Longitudinal speed of sound and volume per atom for a set of crystals of two elements

SevenNet 0.13.0 was used to compute the longitudinal speed of sound and volume per atom of 8 crystals of two elements with SevenNet-l3i5. The table collects the results.

| crystal | longitudinal speed of sound (km/s) | volume per atom (Å³) |
|---|---|---|
| NiO (R-3m) | 6.38 | 9.42 |
| CdO (zinc blende) | 4.51 | 17.13 |
| Co5Ir (C2/m) | 5.42 | 11.60 |
| Zr3As4 (I-43d) | 5.25 | 19.47 |
| GaNi3 (Cu3Au type) | 5.58 | 11.43 |
| ZnTe (P6_422) | 3.54 | 26.65 |
| Ni3Si (Cu3Au type) | 6.30 | 10.69 |
| InP (rock salt) | 4.40 | 21.26 |

NiO has the highest longitudinal speed of sound in the table, at 6.38 km/s. ZnTe has the lowest, at 3.54 km/s. In most cases, the crystal with the larger volume per atom has the lower longitudinal speed of sound. Not every crystal fits. Zr3As4 has a larger volume per atom than CdO, 19.47 Å³ against 17.13 Å³. Yet its longitudinal speed of sound is higher, 5.25 km/s against 4.51 km/s.